**Point defects in crystals that contain palladium: gap between filled and empty levels and defect formation energy**

The table below lists gap between filled and empty levels and defect formation energy for 7 point defects in crystals that contain palladium. These are calculated values, obtained with PBE using GPAW 26.7.0.

```
crystal   crystal structure                               defect  gap between filled and empty levels (eV)  defect formation energy (eV)
PdSeO3                    –  Se vacancy, sheet, cell of 19 atoms                                      0.39                           3.2
LaPd3Se4              Pm-3n         Pd vacancy, cell of 31 atoms                                      0.00                           0.5
Pd2TeSe3               P2_1  Pd-on-Te antisite, cell of 24 atoms                                      0.22                           1.6
Pd3Sn            Cu3Au type  Sn-on-Pd antisite, cell of 32 atoms                                      0.00                           2.8
Cs2PdCl4             P4/mmm         Cl vacancy, cell of 27 atoms                                      0.62                           2.3
K2PdC2                P-3m1          C vacancy, cell of 29 atoms                                      0.70                           4.0
CsKPdBr4               Pmmm          K vacancy, cell of 27 atoms                                      0.00                           4.1
```

The gap between filled and empty levels does not say much about the defect formation energy here. The two do not follow any clear pattern. Atoms are exchanged with the pure elements in these defect energies, and all defects are neutral.